Calculations with PET-MAD-S 1.6, performed in UPET, provide the minimum optical phonon frequency and elastic constant C12 of the 14 crystals of space group P6_3mc gathered in the following table.

```
crystal    min. optical phonon at Γ (cm⁻¹)  C12 (GPa)
CaGa2GeTe                             35.2      26.25
NaZnP                                 35.7      31.95
NaHgP                                 20.9      32.57
NaCdP                                 32.8      36.48
LiAlPI                                20.2      37.73
ZnTlGe                                13.8      38.46
LuCdGe                                42.2      79.93
Al5PC3                                54.8      90.56
BeAuSb                                29.2      93.13
Ti2MoSiC2                             79.8     107.02
Ti2WSiC2                              65.6     109.37
Ti2TaSiC2                             61.3     117.92
WSiC2                                 68.4     151.54
NbMoCN                               110.4     161.14
```

Crystals with a higher elastic constant C12 tend to have a higher minimum optical phonon frequency as well. Not every pair follows this pattern. Although ZnTlGe has a higher elastic constant C12 than CaGa2GeTe, 38.46 GPa versus 26.25 GPa, its minimum optical phonon frequency of 13.8 cm⁻¹ is lower than that of CaGa2GeTe, which is 35.2 cm⁻¹. A consistent decline in minimum optical phonon frequency appears down the group in the series NaZnP 35.7 cm⁻¹, NaCdP 32.8 cm⁻¹, NaHgP 20.9 cm⁻¹.